Below are 8 crystals of the WC type. Their formation energy, lattice parameter a, Fermi velocity and density of states near the Fermi level were computed at the optB86b-vdW level with VASP.

| crystal | formation energy (eV/atom) | a (Å) | mean Fermi velocity (×10⁵ m/s) | DOS within 0.2 eV of the Fermi level (states/eV per atom) |
|---|---|---|---|---|
| TiAl | −0.256 | 2.86 | 2.947 | 1.23 |
| CoCu | 0.158 | 2.48 | 3.033 | 1.05 |
| CoAg | 0.455 | 2.68 | 3.035 | 1.13 |
| MnCo | −0.022 | 2.45 | 3.085 | 1.35 |
| ZrN | −1.600 | 3.12 | 3.118 | 0.76 |
| CoPt | −0.015 | 2.70 | 3.601 | 1.02 |
| TaAl | −0.176 | 2.92 | 5.741 | 0.50 |
| SiC | 1.027 | 2.87 | 10.708 | 0.29 |

For ZrN the lattice parameter a is 3.12 Å, the largest value in the table. For MnCo it is 2.45 Å, the smallest value. The lattice parameter a and the density of states near the Fermi level are roughly opposed here. A larger lattice parameter a generally comes with a lower density of states near the Fermi level. An example against the trend is TiAl compared with CoCu. With 2.86 Å against 2.48 Å, TiAl has the larger lattice parameter a. Its density of states near the Fermi level, however, is higher: 1.23 states/eV per atom against 1.05 states/eV per atom. We find the same kind of exception for ZrN and SiC. Here ZrN has the larger lattice parameter a, 3.12 Å compared with 2.87 Å. Its density of states near the Fermi level should then follow the tendency. Instead, the density of states near the Fermi level of ZrN is higher, at 0.76 states/eV per atom compared with 0.29 states/eV per atom for SiC.